## Calculated minimum optical phonon frequency, elastic constant C44 and formation energy of crystals of space group R3

The table lists 8 crystals of space group R3 with their minimum optical phonon frequency, elastic constant C44 and formation energy. We calculate all values with PBEsol in VASP.

| crystal | min. optical phonon at Γ (cm⁻¹) | C44 (GPa) | formation energy (eV/atom) |
|---|---|---|---|
| CsCdAs3O6 | 47.9 | 12.43 | -1.3064 |
| ScAl2InSe6 | 72.5 | 30.09 | -0.9142 |
| Ti2AlCuO6 | 91.2 | 73.54 | -2.6733 |
| ScAl2InS6 | 94.8 | 39.40 | -1.1454 |
| CaZn5O6 | 95.9 | 35.71 | -1.7171 |
| ZnIn2SnO6 | 112.0 | 49.91 | -1.6354 |
| Sc3BiO6 | 127.3 | 70.29 | -3.0163 |
| Mg2TiSnO6 | 176.7 | 73.32 | -2.6127 |

Ti2AlCuO6 has the highest elastic constant C44 in the table, at 73.54 GPa. CsCdAs3O6 has the lowest, at 12.43 GPa. Crystals with a higher elastic constant C44 mostly have a lower formation energy. An exception is ScAl2InSe6 against CsCdAs3O6: ScAl2InSe6 has the higher elastic constant C44 of the two (30.09 GPa against 12.43 GPa), yet its formation energy of -0.9142 eV/atom is higher than that of CsCdAs3O6 (-1.3064 eV/atom). These results say nothing about whether each crystal can be made. Some of the crystals exist only on paper.